## Crystals that contain nitrogen compared by formation energy and mean nearest-neighbour distance

For 8 crystals that contain nitrogen, formation energy and mean nearest-neighbour distance were computed using MACE-MPA-0 in MACE 0.3.16, and the results are collected below. Unlike the other columns, the mean atomic mass needs no calculation, only the formula.

| crystal | structure | mean atomic mass (u) | formation energy (eV/atom) | mean nearest-neighbour distance (Å) |
|---|---|---|---|---|
| B4PN3 | Pm-3m | 14.5 | 1.151 | 1.9394 |
| GaBPN | P3m1 | 31.4 | −0.308 | 1.8012 |
| ZnGeN2 | R-3m | 41.5 | 0.201 | 2.1167 |
| ZrNbWN3 | I4mm | 68.3 | −0.949 | 2.1532 |
| Ta2Nb3N5 | C2/m | 71.1 | −0.965 | 2.1347 |
| Nb2W2C3N | Fmm2 | 75.4 | −0.261 | 2.1929 |
| WN | NiAs type | 98.9 | −0.220 | 2.1766 |
| Ta5WN3 | Cm | 125.6 | −0.795 | 2.1418 |

Between GaBPN (1.8012 Å) and Nb2W2C3N (2.1929 Å) lies the whole spread of mean nearest-neighbour distance in this table. A larger mean nearest-neighbour distance tends to come with a higher mean atomic mass in this set. Not every pair fits. Nb2W2C3N has 2.1929 Å for the mean nearest-neighbour distance and Ta5WN3 has 2.1418 Å, but the mean atomic mass of Nb2W2C3N (75.4 u) is lower than that of Ta5WN3 (125.6 u). Whether each crystal can actually be made is not settled by these calculations. Some are only on paper.